Calculated values for crystals of space group R3m that contain sulfur, band gaps

This memo covers 8 crystals of space group R3m that contain sulfur. Their band gaps come from LDA calculations run in SIESTA and are given in the table that follows. Keep in mind that the geometries come from an earlier relaxation with PBE. Unlike the other columns, the mean atomic mass needs no calculation, since the formula alone determines it.

```
crystal	band gap (eV)	mean atomic mass (u)
Hg5SeS4	0.0	121
ZnHgTeS	0.0	106
CuHgTeS	0.0	106
Cd5SeS4	0.5	77
Zn5SeS4	1.4	53
Cu5SeS4	0.0	52
MgZnSeS	1.8	50
NaCrSeS	0.7	47
```

For Zn5SeS4 1.4 eV, Cd5SeS4 0.5 eV, Hg5SeS4 0.0 eV, where only one element changes down a group of the periodic table, the band gap decreases throughout. Sorting by mean atomic mass and by band gap gives broadly opposite orders, since crystals with a higher mean atomic mass tend to have a smaller band gap. When Cd5SeS4 and Cu5SeS4 are compared, the tendency is reversed: Cd5SeS4 has the higher mean atomic mass, 77 u against 52 u, yet its band gap is larger, 0.5 eV against 0.0 eV. Zn5SeS4 and Cu5SeS4 are close in mean atomic mass, at 53 u and 52 u, while their band gap differs noticeably: 1.4 eV for Zn5SeS4, 0.0 eV for Cu5SeS4.